Here are 13 crystals that contain zinc, each with its elastic constant C11, elastic constant C12, elastic constant C13 and elastic constant C33. None of these numbers is measured. They come from LDA calculations that I ran in the unnamed plane-wave code.

```
crystal      structure  C11 (GPa)  C12 (GPa)  C13 (GPa)  C33 (GPa)
ZnCr6GeC2       P4/mmm        528      127.1     131.50      521.8
ZnAg            P4/mmm        135      132.9     127.28      148.9
Mn6ZnGeC2       P4/mmm        538      115.4     117.12      500.6
Mg2ZnCdO4         P3m1        176      103.8     102.33      199.7
Zn8SiGe2Sn      I4/mmm         96       61.7      77.15       76.8
Zn5CdS5O          P3m1        107       80.9      59.80      165.0
Zn5CdS6           P3m1        124       61.7      51.51      158.1
Zn2TeSe          P-4m2        108       29.9      50.42       85.7
MgZn4CdSe6        P3m1         96       49.3      41.48      121.2
Mg4ZnCdSe6        P3m1         77       45.0      39.10       87.1
Zn2Cd2Te3Se        R3m         78       36.6      34.66       90.3
Zn5CdTe6          P3m1         85       39.5      30.51      106.0
Na2MgZn       P6_3/mmc         35       24.6      15.21       28.2
```

Crystals with a higher elastic constant C13 mostly turn out to have a higher elastic constant C12 as well. The rule does not hold for Zn2TeSe compared with Mg4ZnCdSe6. Its elastic constant C13 is higher (50.42 GPa versus 39.10 GPa), but its elastic constant C12 is lower (29.9 GPa versus 45.0 GPa).